Crystals of three elements: mean nearest-neighbour distance and density

This table gathers calculated mean nearest-neighbour distance and density for 14 crystals of three elements. The calculations were done in the unnamed code with PBEsol.

\begin{tabular}{lrrr}
\hline
crystal & structure & mean nearest-neighbour distance (Å) & density (g/cm³) \\
\hline
Mg2PtSn & P6\_3/mmc & 2.7023 & 7.8 \\
VCoSi & half-Heusler & 2.3220 & 5.9 \\
Ti2TaGe6 & C222 & 2.6454 & 8.5 \\
Mg5ZnTe6 & P-31m & 2.9144 & 5.2 \\
HfTa2C3 & P-3m1 & 2.2366 & 14.1 \\
SrZnF4 & P4/mmm & 2.2760 & 4.9 \\
ScWO4 & Cmmm & 1.9687 & 7.0 \\
ZrPdSi & P-62m & 2.5858 & 7.8 \\
ThScAs2 & P4/mmm & 2.8707 & 7.4 \\
HfTa7C5 & R3m & 2.1727 & 14.7 \\
Nb2Cr3Mo & R-3m & 2.6112 & 8.4 \\
MgCu4P2 & P4\_2/mnm & 2.3387 & 6.1 \\
Al3Ga2As5 & I-4m2 & 2.4544 & 4.3 \\
Zr3HfMn8 & P3m1 & 2.5496 & 9.0 \\
\hline
\end{tabular}

In this table the density and the mean nearest-neighbour distance are not related in any clear way. The mean nearest-neighbour distance spans from 1.9687 Å for ScWO4 to 2.9144 Å for Mg5ZnTe6.